## Calculated formation energy and mean nearest-neighbour distance of crystals that contain antimony

We ran SCAN+rVV10 calculations in VASP for 14 crystals that contain antimony and report their formation energy and mean nearest-neighbour distance in the following table. Unlike the other columns, the mean atomic mass is simply worked out from the formula.

| crystal | structure | mean atomic mass (u) | formation energy (eV/atom) | mean nearest-neighbour distance (Å) |
|---|---|---|---|---|
| Ba2LuSbO6 | Fm-3m | 66.74 | −3.0731 | 2.20 |
| Ba2YSbO6 | Fm-3m | 58.13 | −3.0847 | 2.21 |
| Ga4SbAs2P | P-42m | 72.68 | −0.2805 | 2.44 |
| Al4SbAs2P | P-42m | 51.31 | −0.4759 | 2.45 |
| Ga4InSb4P | I-4 | 91.17 | −0.1645 | 2.53 |
| Al4InSb4P | I-4 | 74.08 | −0.2607 | 2.54 |
| NiAuSnSb | P3m1 | 124.03 | −0.2583 | 2.62 |
| In4SbAs2P | P-42m | 95.23 | −0.2336 | 2.62 |
| In3AuSb2Te2 | P-4m2 | 130.02 | −0.1953 | 2.76 |
| LiIn3Sb2Te2 | P-4m2 | 106.27 | −0.4141 | 2.78 |
| In3AgSb2Te2 | P-4m2 | 118.88 | −0.2026 | 2.79 |
| NaIn3Sb2Te2 | P-4m2 | 108.27 | −0.3797 | 2.84 |
| In2BiSb | P-4m2 | 140.09 | −0.0950 | 2.85 |
| KIn3Sb2Te2 | P-4m2 | 110.28 | −0.3931 | 2.89 |

As a rule, the mean atomic mass tends to be higher where the mean nearest-neighbour distance is larger. Compare NaIn3Sb2Te2 and NiAuSnSb: NaIn3Sb2Te2 has a larger mean nearest-neighbour distance, 2.84 Å against 2.62 Å, and still its mean atomic mass of 108.27 u is lower than the 124.03 u of NiAuSnSb.